This table holds mean nearest-neighbour distance and surface energy for 7 films with (10-11) faces. The calculations used CHGNet 0.3.0 as implemented in the chgnet package.

```
crystal,crystal structure,film,mean nearest-neighbour distance (Å),surface energy (J/m²)
TiO2(10-11),P6_222,7.8 Å,1.824,0.282
Zn(10-11),hcp,8.3 Å,2.664,0.363
Mg3Cd(10-11),P6_3/mmc,7.4 Å,3.050,0.368
Ag(10-11),P6_3/mmc,6.6 Å,2.885,0.546
AlCo(10-11),R-3m,7.0 Å,2.428,1.054
B(10-11),R-3m,12.0 Å,1.713,1.085
Ni(10-11),hcp,7.5 Å,2.450,1.871
```

Across the table, the mean nearest-neighbour distance ranges from 1.713 Å for B(10-11) to 3.050 Å for Mg3Cd(10-11). In this set, the mean nearest-neighbour distance does not follow the surface energy in any clear way.